Crystals that contain cobalt: maximum atomic spin moments

Below are the maximum atomic spin moments of 6 crystals that contain cobalt. The values are results of PBEsol+SOC calculations carried out with VASP. The geometries were taken from earlier relaxations with HSE06. Values of the mean atomic mass follow from the composition and were not obtained from the calculations.

```
crystal     structure  mean atomic mass (u)  max. spin moment of an atom (μB)
CoAg2SiTe4        I-4                   102                             2.053
Al4CoAs4Se        R3m                    55                             2.153
InCoAgSe3          Cm                    86                             2.201
ZrCoO3            R-3                    40                             2.572
CoSnO3            R-3                    45                             2.578
CoAs2O6         P-31m                    34                             2.631
```

A larger maximum atomic spin moment usually goes together with a lower mean atomic mass in this table. This does not hold for InCoAgSe3 and Al4CoAs4Se: InCoAgSe3 has the larger maximum atomic spin moment of the two, 2.201 μB compared with 2.153 μB, while its mean atomic mass of 86 u is higher than the 55 u of Al4CoAs4Se. The 3 crystals that contain oxygen have a mean maximum atomic spin moment of 2.594 μB. For the others, the mean is 2.136 μB.